**Calculated values of elastic constant C44 and formation energy: crystals of space group P-43m**

For each of the 18 crystals of space group P-43m below, the elastic constant C44 and formation energy were calculated with PET-OMAD-S, using UPET.

```
crystal    C44 (GPa)  formation energy (eV/atom)
Ga3InAs4       43.13                      −0.267
GaIn3As4       35.79                      −0.214
GaIn3Sb4       28.26                      −0.079
Na2Ca3Te4       4.02                      −1.177
Mg3Sb2As4       0.20                      −0.098
Al3GaP4        56.33                      −0.525
Ge7Sn          41.97                       0.028
Ga3InP4        51.04                      −0.334
Cu3SbTe4       16.98                       0.054
Cs4TiSe4        5.10                      −1.214
Ga3InN4       113.95                      −0.417
InB3N4        179.49                      −0.343
K4TiSe4         7.09                      −1.171
Zn3Cu3P4       33.74                       0.042
Rb4TiSe4        6.16                      −1.164
Si7Sn          52.14                       0.069
Cd3HgS4        24.87                      −0.520
Cu3PSe4        38.40                      −0.127
```

The formation energy is highest for Si7Sn, at 0.069 eV/atom, and lowest for Cs4TiSe4, at −1.214 eV/atom. The formation energy shows no obvious dependence on the elastic constant C44 across the table. For K4TiSe4 −1.171 eV/atom, Rb4TiSe4 −1.164 eV/atom, Cs4TiSe4 −1.214 eV/atom, which differ only in one element taken from successive rows of the same group, the formation energy does not vary monotonically.